# Calculated minimum optical phonon frequency and maximum atomic spin moment for crystals that contain strontium

This table holds calculated minimum optical phonon frequency and maximum atomic spin moment for 6 crystals that contain strontium. The method was r2SCAN, run in the unnamed plane-wave code.

```
crystal            min. optical phonon at Γ (cm⁻¹)  max. spin moment of an atom (μB)
SrMnSeO6 (P312)                             128.87                             2.591
Sr2MnO3 (Immm)                              125.02                             3.167
SrVNiAs2 (I-4m2)                             91.62                             1.547
Ba2SrRuO6 (R-3)                              40.25                             1.222
Sr2ScRuO6 (Fm-3m)                          -128.73                             1.758
SrReTeO6 (P312)                            -381.07                             0.686
```

The minimum optical phonon frequency ranges from -381.07 cm⁻¹ for SrReTeO6 to 128.87 cm⁻¹ for SrMnSeO6. On the whole, a crystal with a larger maximum atomic spin moment also has a higher minimum optical phonon frequency. This is a tendency, not a law. Sr2MnO3 and SrMnSeO6 break the pattern. With 3.167 μB against 2.591 μB, Sr2MnO3 has the larger maximum atomic spin moment. Its minimum optical phonon frequency of 125.02 cm⁻¹ is lower than the 128.87 cm⁻¹ of SrMnSeO6.

A word on the signs. The table lists imaginary frequencies as negative numbers. Any such value shows that this form of the structure is not stable.